For 14 films with (100) faces I calculated the surface energy and maximum atomic spin moment with PBE, using the unnamed code, and collected the results in the table below.

| crystal | crystal structure | film | surface energy (J/m²) | max. spin moment of an atom (μB) |
|---|---|---|---|---|
| FeCoB2(100) | Pmn2_1 | 4.5 Å | 3.02 | 1.804 |
| FeNiB2(100) | I-4m2 | 7.4 Å | 2.79 | 1.688 |
| Nb3Co8(100) | C2/m | 8.0 Å | 2.59 | 1.518 |
| Co2Si(100) | Pnma | 7.3 Å | 2.30 | 1.480 |
| TaMn(100) | Cmmm | 8.0 Å | 2.27 | 3.429 |
| Fe2CoNi(100) | Imm2 | 7.4 Å | 2.17 | 2.893 |
| Co2Cu(100) | I4/mmm | 6.4 Å | 2.12 | 1.865 |
| GdPdRuSi2(100) | I-4m2 | 6.1 Å | 1.75 | 6.964 |
| AlFe6AsN2(100) | I-42m | 7.8 Å | 1.72 | 1.823 |
| TiVO4(100) | Pmn2_1 | 4.4 Å | 1.19 | 0.687 |
| GdPd2P2(100) | I4/mmm | 6.2 Å | 1.16 | 6.931 |
| Mn2AlSb(100) | P2_1 | 9.9 Å | 0.84 | 3.255 |
| La2NiS4(100) | I4/mmm | 4.7 Å | 0.38 | 0.310 |
| VO2(100) | C2/m | 5.7 Å | 0.31 | 0.744 |

There is no clear trend linking maximum atomic spin moment and surface energy among the entries here.